Calculated values of density, volume per atom and band gap for crystals that contain oxygen

The table lists the density, volume per atom and band gap of 13 crystals that contain oxygen, calculated with optB88-vdW in CP2K. The mean atomic mass in the table was not a calculated result but followed from the formula.

<table>
<tr><th>crystal</th><th>density (g/cm³)</th><th>mean atomic mass (u)</th><th>volume per atom (Å³)</th><th>band gap (eV)</th></tr>
<tr><td>SiGeO4 (Cmmm)</td><td>5.13</td><td>27.45</td><td>8.881</td><td>2.60</td></tr>
<tr><td>CdH2O2 (P-3m1)</td><td>4.74</td><td>29.28</td><td>10.270</td><td>1.63</td></tr>
<tr><td>Sr2TiO4 (I4/mmm)</td><td>4.91</td><td>41.01</td><td>13.874</td><td>1.95</td></tr>
<tr><td>BaMo2Se2O11 (Cmc2_1)</td><td>4.38</td><td>41.45</td><td>15.715</td><td>2.25</td></tr>
<tr><td>Ca2ZrHfO6 (Fm-3m)</td><td>5.36</td><td>44.59</td><td>13.822</td><td>3.55</td></tr>
<tr><td>ScTaO4 (P-4m2)</td><td>7.57</td><td>48.32</td><td>10.599</td><td>2.62</td></tr>
<tr><td>YTaO4 (P-4m2)</td><td>8.06</td><td>55.64</td><td>11.463</td><td>2.41</td></tr>
<tr><td>GeSnO2 (P4mm)</td><td>5.33</td><td>55.83</td><td>17.387</td><td>1.15</td></tr>
<tr><td>Ba2ZrO4 (I4/mmm)</td><td>5.86</td><td>61.41</td><td>17.414</td><td>3.14</td></tr>
<tr><td>LaTaO4 (P-4m2)</td><td>8.38</td><td>63.98</td><td>12.670</td><td>2.06</td></tr>
<tr><td>AlAuO2 (P6_3/mmc)</td><td>9.29</td><td>63.99</td><td>11.439</td><td>0.59</td></tr>
<tr><td>SnO (zinc blende)</td><td>5.23</td><td>67.35</td><td>21.368</td><td>0.00</td></tr>
<tr><td>TaAsO (P2_1/c)</td><td>9.56</td><td>90.62</td><td>15.745</td><td>0.00</td></tr>
</table>

- TaAsO had the highest density, at 9.56 g/cm³, and BaMo2Se2O11 the lowest, at 4.38 g/cm³.
- Where the mean atomic mass was higher, the density was usually higher too.
- An exception appeared between SnO and YTaO4. The mean atomic mass was 67.35 u for SnO and 55.64 u for YTaO4, but the density was 5.23 g/cm³ and 8.06 g/cm³, so the density of SnO was lower.
- SnO came out less dense than YTaO4 while having heavier atoms. Each atom occupied 21.368 Å³ in SnO against 11.463 Å³ in YTaO4, and with density given by mean atomic mass over volume per atom, that accounted for the result.
- Down one group of the periodic table, the density rose steadily: ScTaO4 7.57 g/cm³, YTaO4 8.06 g/cm³, LaTaO4 8.38 g/cm³.
- With an almost equal mean atomic mass, at 55.64 u and 55.83 u, YTaO4 and GeSnO2 still differed in the density, at 8.06 g/cm³ and 5.33 g/cm³.